The table lists the maximum zone-centre phonon frequency without LO shift, lattice parameter a and minimum optical phonon frequency of 13 crystals of the WC type, calculated with r2SCAN in the unnamed code.

```
crystal  max. phonon at Γ, no LO shift (cm⁻¹)  a (Å)  min. optical phonon at Γ (cm⁻¹)
ZrSe                                    235.0   3.58                            227.2
InHg                                    104.6   3.53                             31.1
HfSe                                    215.1   3.52                            209.2
TiSe                                    285.6   3.42                            254.8
NbP                                     366.2   3.34                            312.5
InAg                                    150.6   3.22                             71.5
MgZn                                    262.3   3.04                            140.5
NbN                                     533.8   2.95                            519.3
TaN                                     548.1   2.94                            530.5
AgPd                                    195.2   2.82                             76.8
RuW                                     158.3   2.77                            115.6
AlCu                                    320.1   2.76                            182.5
CuIr                                    243.8   2.66                            103.6
```

In this table, the maximum zone-centre phonon frequency without LO shift and the lattice parameter a are not related in any clear way. Along TiSe 3.42 Å, ZrSe 3.58 Å, HfSe 3.52 Å, where a single element moves down its group, the lattice parameter a follows no steady direction. Averaged over the 3 crystals that contain selenium, the lattice parameter a is 3.51 Å. Over the remaining crystals it is 3.00 Å. The largest lattice parameter a in the table belongs to ZrSe, the smallest lattice parameter a to CuIr.